For this exercise I calculated the effective electron mass and minimum direct gap of 8 crystals of three elements with PBEsol, running VASP, and collected the results in the table below. I took crystal structures that had already been relaxed with PBE. The formula alone fixes the mean atomic mass, so this column does not depend on the calculations.

```
crystal   structure  electron mass (mₑ)  mean atomic mass (u)  minimum direct gap (eV)
Mg3Cd5O8         Pm                0.16                 47.68                     0.54
In3I2Br       P-6m2                0.20                113.03                     0.98
HfCd2O4        Pbam                0.22                 66.76                     1.28
TiCd2O4        Pbam                0.26                 48.10                     1.35
CdPbS2         P3m1                0.41                 95.93                     1.79
Tl3ICl2       P-6m2                0.26                135.16                     1.97
Hf2SiN4          Cc                1.47                 63.01                     2.38
LuAl3O6          R3                0.37                 35.19                     4.79
```

The largest effective electron mass in the table belongs to Hf2SiN4 (1.47 mₑ), the smallest to Mg3Cd5O8 (0.16 mₑ). Crystals with a larger minimum direct gap mostly have a larger effective electron mass as well. There are exceptions, such as Tl3ICl2 and CdPbS2: Tl3ICl2 has the larger minimum direct gap (1.97 eV against 1.79 eV), yet its effective electron mass is smaller (0.26 mₑ against 0.41 mₑ).